The gap between filled and empty levels and defect formation energy of 9 point defects in crystals that contain zinc were calculated with r2SCAN, using VASP 6.6.1, and are given in the table.

```
crystal      crystal structure                                      defect  gap between filled and empty levels (eV)  defect formation energy (eV)
Zn4SeS3                  P-43m          Se-on-S antisite, cell of 32 atoms                                       2.4                         0.304
MgZnCd2TeS3                 Pm         Cd-on-Zn antisite, cell of 32 atoms                                       1.6                         0.402
ZnHgS2                     R3m         Hg-on-Zn antisite, cell of 28 atoms                                       0.7                         1.448
ZnN6                        C2           Ag interstitial, cell of 29 atoms                                       0.6                         2.808
ZnCd3HgSe5                  Cm                Zn vacancy, cell of 39 atoms                                       0.0                         3.565
Mg2Zn5O7                   R3m   O vacancy (site 3 of 7), cell of 41 atoms                                       1.8                         4.149
ZnGeP2                   I-42d                Ge vacancy, cell of 31 atoms                                       0.0                         4.550
ZnF2                      Pbcn                 F vacancy, cell of 23 atoms                                       0.0                         5.777
Mg5ZnO6                   C2/m  Mg vacancy (site 1 of 3), cell of 23 atoms                                       0.0                         8.868
```

On the whole, gap between filled and empty levels runs against defect formation energy: the higher the defect formation energy, the smaller the gap between filled and empty levels, with exceptions. Compare the O vacancy in Mg2Zn5O7 and the Hg-on-Zn antisite in ZnHgS2. The O vacancy in Mg2Zn5O7 has a higher defect formation energy (4.149 eV vs 1.448 eV), but its gap between filled and empty levels is larger: 1.8 eV vs 0.7 eV. All defects are neutral, with energies referred to atoms exchanged with the pure elements.